### The mean nearest-neighbour distance and density of crystals of space group P4/mmm that contain fluorine

The table covers 16 crystals of space group P4/mmm that contain fluorine. Its columns give the mean nearest-neighbour distance and density, as calculated with PET-OMat-S in UPET 0.3.1. The mean atomic mass was not computed in the calculations. It is derived from the formula.

```json
[
  {"crystal": "Na4H3F", "mean atomic mass (u)": 14.25, "mean nearest-neighbour distance (Å)": 2.3797, "density (g/cm³)": 1.723},
  {"crystal": "Na2ClF", "mean atomic mass (u)": 25.11, "mean nearest-neighbour distance (Å)": 2.6409, "density (g/cm³)": 2.223},
  {"crystal": "VClF2", "mean atomic mass (u)": 31.10, "mean nearest-neighbour distance (Å)": 2.0784, "density (g/cm³)": 2.763},
  {"crystal": "CsCaLiF4", "mean atomic mass (u)": 36.56, "mean nearest-neighbour distance (Å)": 2.3851, "density (g/cm³)": 2.854},
  {"crystal": "CaMgF4", "mean atomic mass (u)": 23.40, "mean nearest-neighbour distance (Å)": 2.2468, "density (g/cm³)": 3.189},
  {"crystal": "RbKMg2F6", "mean atomic mass (u)": 28.72, "mean nearest-neighbour distance (Å)": 2.2065, "density (g/cm³)": 3.483},
  {"crystal": "CsNaF2", "mean atomic mass (u)": 48.47, "mean nearest-neighbour distance (Å)": 2.8060, "density (g/cm³)": 3.515},
  {"crystal": "RbFeF4", "mean atomic mass (u)": 36.22, "mean nearest-neighbour distance (Å)": 2.1298, "density (g/cm³)": 3.534},
  {"crystal": "InH2F", "mean atomic mass (u)": 33.96, "mean nearest-neighbour distance (Å)": 1.9625, "density (g/cm³)": 3.622},
  {"crystal": "KCoF3", "mean atomic mass (u)": 31.01, "mean nearest-neighbour distance (Å)": 2.2314, "density (g/cm³)": 3.677},
  {"crystal": "CsLiCdF4", "mean atomic mass (u)": 46.89, "mean nearest-neighbour distance (Å)": 2.3847, "density (g/cm³)": 3.686},
  {"crystal": "CsLiCuF4", "mean atomic mass (u)": 39.91, "mean nearest-neighbour distance (Å)": 2.1726, "density (g/cm³)": 3.998},
  {"crystal": "CaCdF4", "mean atomic mass (u)": 38.08, "mean nearest-neighbour distance (Å)": 2.3830, "density (g/cm³)": 4.546},
  {"crystal": "NiSnPF", "mean atomic mass (u)": 56.84, "mean nearest-neighbour distance (Å)": 2.3504, "density (g/cm³)": 5.422},
  {"crystal": "KNb4O5F", "mean atomic mass (u)": 46.34, "mean nearest-neighbour distance (Å)": 2.1934, "density (g/cm³)": 5.625},
  {"crystal": "YBi2O4F", "mean atomic mass (u)": 73.73, "mean nearest-neighbour distance (Å)": 2.3793, "density (g/cm³)": 7.700}
]
```

The mean atomic mass does not follow the mean nearest-neighbour distance in any clear way here. The mean nearest-neighbour distance is almost equal for Na4H3F (2.3797 Å) and CsLiCdF4 (2.3847 Å). The mean atomic mass is not: 14.25 u against 46.89 u. Of the crystals in the table, CsNaF2 has the largest mean nearest-neighbour distance, at 2.8060 Å. InH2F has the smallest, at 1.9625 Å.